The table below lists the shear modulus, Poisson's ratio and density of 11 crystals that contain oxygen, calculated with rigid-ion Morse in LAMMPS.

```
crystal              shear modulus (GPa)  Poisson's ratio  density (g/cm³)
Si3Sn2O10 (Imm2)                      17            0.351             1.93
ZrSi2GeO8 (C2/m)                     134            0.301             5.00
Ca2GeO4 (P2_1/c)                      32            0.298             3.56
ZrTiMn2O6 (R3)                        66            0.294             4.88
Mg4SiSnO8 (P2/m)                      76            0.291             4.29
Mg5ZnSi2O10 (C2/m)                    72            0.291             3.49
SnO2 (Pbca)                           95            0.285             6.71
BaSrZrGeO6 (F-43m)                    95            0.282             6.21
BaSrZrTiO6 (P4/nmm)                   90            0.277             5.69
Ba6GeO8 (Fm-3m)                       36            0.258             5.61
BaGe2O5 (P-1)                         62            0.243             6.04
```

There was a general trend in the table for the density to be lower when the Poisson's ratio was higher. Comparing ZrSi2GeO8 with Mg5ZnSi2O10 gave an exception. ZrSi2GeO8 had a higher Poisson's ratio, 0.301 against 0.291, and still a density that was higher, 5.00 g/cm³ against 3.49 g/cm³. The mean density was 3.68 g/cm³ among the 4 crystals that contain silicon and 5.53 g/cm³ among the rest.